Below are 14 crystals that contain platinum. For each one, the table shows the density of states near the Fermi level and longitudinal speed of sound that come out of our PBEsol calculations in Quantum ESPRESSO.

```
crystal         structure  DOS within 0.2 eV of the Fermi level (states/eV per atom)  longitudinal speed of sound (km/s)
MnPtAs       half-Heusler                                                       0.27                                3.99
PtSn            NiAs type                                                       0.36                                4.03
LiPt              WC type                                                       0.30                                4.07
YPt3B                R-3m                                                       0.46                                4.17
Pt3Sn          Cu3Au type                                                       0.30                                4.23
Cu2Pt                Immm                                                       0.42                                4.56
AlCuPt2            P4/mmm                                                       0.19                                4.89
PtSi                 Pnma                                                       0.23                                4.93
AlPt                P2_13                                                       0.21                                4.94
HfPtRuSi2           I-4m2                                                       0.35                                5.42
VPt                P4/mmm                                                       0.67                                5.71
PtIrMo6              Pm-3                                                       1.21                                5.72
Sc3Al3Ga2Pt         P-62m                                                       0.26                                6.07
AlPtMo6              Pm-3                                                       0.51                                6.32
```

Longitudinal speed of sound goes up and down with no clear relation to density of states near the Fermi level in these crystals. Of all these crystals, MnPtAs shows the lowest longitudinal speed of sound at 3.99 km/s, while AlPtMo6 reaches 6.32 km/s, the highest longitudinal speed of sound here.